We begin with a table of 10 films that contain cadmium. It shows the surface energy, minimum direct gap and ionisation energy of each crystal, calculated in GPAW with PBEsol.

| crystal | crystal structure | film | surface energy (J/m²) | minimum direct gap (eV) | ionisation energy (eV) |
|---|---|---|---|---|---|
| SrCd2SbP(11-20) | P3m1 | 6.8 Å | 0.608 | 0.444 | 4.110 |
| Cd2AsBr(11-20) | P3m1 | 8.9 Å | 0.165 | 0.820 | 5.181 |
| CdPbSeS(11-20) | R3m | 8.3 Å | 0.290 | 1.815 | 5.309 |
| Cd3Te2Se(100) | Imm2 | 9.0 Å | 0.281 | 1.407 | 5.412 |
| ZnCdSeS(11-20) | R3m | 8.0 Å | 0.295 | 1.752 | 5.850 |
| Be2CdHgS4(11-20) | P3m1 | 3.7 Å | 0.332 | 2.549 | 6.000 |
| Zn3CdO4(11-20) | P3m1 | 6.6 Å | 0.865 | 1.110 | 6.000 |
| V2Cd2O7(110) | C2/m | 16.3 Å | 0.467 | 2.628 | 7.174 |
| CdF2(110) | fluorite | 21.0 Å | 0.581 | 2.981 | 7.360 |
| CaCdF4(11-20) | R-3m | 3.8 Å | 0.507 | 4.486 | 7.456 |

In most cases, a crystal whose ionisation energy is higher also has a minimum direct gap that is larger. The tendency does not hold for every pair. Compare Zn3CdO4(11-20) and CdPbSeS(11-20): Zn3CdO4(11-20) has the higher ionisation energy (6.000 eV against 5.309 eV), while its minimum direct gap is smaller (1.110 eV against 1.815 eV). The minimum direct gap ranges from 0.444 eV for SrCd2SbP(11-20) to 4.486 eV for CaCdF4(11-20).